Using SevenNet and SevenNet-l3i5, the density, Young's modulus and bulk modulus were calculated for 8 crystals of four elements, as listed in the table below.

| crystal | density (g/cm³) | Young's modulus (GPa) | bulk modulus (GPa) |
|---|---|---|---|
| Al8CuPtRu6 (Pmmm) | 8.2 | 149.83 | 177 |
| LaLuZr2O7 (Imma) | 6.6 | 206.97 | 160 |
| Cd4SiSnO8 (P2/m) | 7.0 | 123.36 | 147 |
| MnCoCu3Pd3 (Pmm2) | 9.5 | 119.29 | 139 |
| Sr2CdReO6 (Fm-3m) | 6.6 | 50.04 | 126 |
| La2LuYO6 (P3m1) | 7.0 | 67.64 | 126 |
| MgZnSiO4 (I2_12_12_1) | 3.7 | 117.50 | 118 |
| ZnCd2Se2S (I-4m2) | 5.0 | 44.92 | 51 |

As a rule, the density and the bulk modulus go up together here, though not in every case. MnCoCu3Pd3 does not fit this tendency. Its density is higher than that of LaLuZr2O7 (9.5 g/cm³ against 6.6 g/cm³), yet its bulk modulus is lower (139 GPa against 160 GPa). Looking at the density, MgZnSiO4 is at the low end of the table with 3.7 g/cm³ and MnCoCu3Pd3 at the high end with 9.5 g/cm³.